Calculated density of states near the Fermi level and mean nearest-neighbour distance of films with (110) faces that contain carbon

The following table gives the density of states near the Fermi level and mean nearest-neighbour distance for 11 films with (110) faces that contain carbon. Every entry is the result of a PBE calculation performed with Quantum ESPRESSO.

```
crystal           crystal structure                    film  DOS within 0.2 eV of the Fermi level (states/eV per atom)  mean nearest-neighbour distance (Å)
ZrC(110)                  rock salt                  10.0 Å                                                       0.32                                2.239
Zr2CN(110)                   P4/mmm                   9.3 Å                                                       0.21                                2.238
Zr2HfCN2(110)                  I4mm                   6.9 Å                                                       0.23                                2.233
ZrTaC2(110)                  P4/mmm                   4.6 Å                                                       0.31                                2.205
Hf2Ta3C5(110)                I4/mmm                   4.5 Å                                                       0.37                                2.194
Zr2InTlC2N2(110)                  –  9 Å, Tl at the surface                                                       0.37                                2.188
NbC(110)                zinc blende                   8.6 Å                                                       0.40                                2.043
Fe3C2(110)                   I4/mmm                   6.0 Å                                                       0.71                                1.878
ScGaBC2(110)                      –  9 Å, Ga at the surface                                                       0.34                                1.754
LaC2(110)                    I4/mmm                   5.6 Å                                                       0.34                                1.746
ScBeBC2(110)                      –  9 Å, Be at the surface                                                       0.43                                1.687
```

Of the crystals in the table, ZrC(110) has the largest mean nearest-neighbour distance, 2.239 Å, and ScBeBC2(110) the smallest, 1.687 Å. I find that density of states near the Fermi level and mean nearest-neighbour distance tend to move in opposite directions: where the density of states near the Fermi level is higher, the mean nearest-neighbour distance is usually smaller. Consider NbC(110) and LaC2(110). The density of states near the Fermi level is 0.40 states/eV per atom for NbC(110) and 0.34 states/eV per atom for LaC2(110), so NbC(110) has the higher density of states near the Fermi level. Its mean nearest-neighbour distance, however, is larger: 2.043 Å, as against 1.746 Å. ZrC(110) and Zr2HfCN2(110) also run against the tendency: the density of states near the Fermi level is 0.32 states/eV per atom for ZrC(110) and 0.23 states/eV per atom for Zr2HfCN2(110), yet the mean nearest-neighbour distance is 2.239 Å for ZrC(110) and 2.233 Å for Zr2HfCN2(110), so the mean nearest-neighbour distance of ZrC(110) is larger.